### Calculated work function and mean nearest-neighbour distance for films with (111) faces

The table holds the work function and mean nearest-neighbour distance of 10 films with (111) faces. All values are my own calculations with PBE, run in Quantum ESPRESSO 7.5.

| crystal | crystal structure | film | work function (eV) | mean nearest-neighbour distance (Å) |
|---|---|---|---|---|
| Ni3Pd(111) | Cu3Au type | 8.4 Å | 5.02 | 2.5257 |
| Cu(111) | fcc | 12.6 Å | 4.84 | 2.5577 |
| W(111) | bcc | 5.5 Å | 4.19 | 2.5589 |
| InMo6(111) | – | 13 Å, In at the surface | 4.36 | 2.6691 |
| Al(111) | – | 12 Å, Al at the surface | 4.09 | 2.8582 |
| Ag(111) | – | 10 Å, Ag at the surface | 4.43 | 2.9184 |
| Ag3Au(111) | Cu3Au type | 4.8 Å | 4.82 | 2.9297 |
| Mg2Pb(111) | antifluorite | 4.0 Å | 3.60 | 2.9449 |
| In(111) | bcc | 6.6 Å | 3.83 | 3.2094 |
| Tl(111) | bcc | 16.1 Å | 3.55 | 3.3427 |

In this set the work function is smallest for Tl(111) (3.55 eV) and largest for Ni3Pd(111) (5.02 eV). Crystals with a larger mean nearest-neighbour distance mostly have a smaller work function, though not without exceptions. Compare Ag3Au(111) with W(111): the first has the larger mean nearest-neighbour distance (2.9297 Å against 2.5589 Å) and still the larger work function (4.82 eV against 4.19 eV). The mean nearest-neighbour distance hardly differs between Ag3Au(111) (2.9297 Å) and Mg2Pb(111) (2.9449 Å), while the work function does, 4.82 eV against 3.60 eV.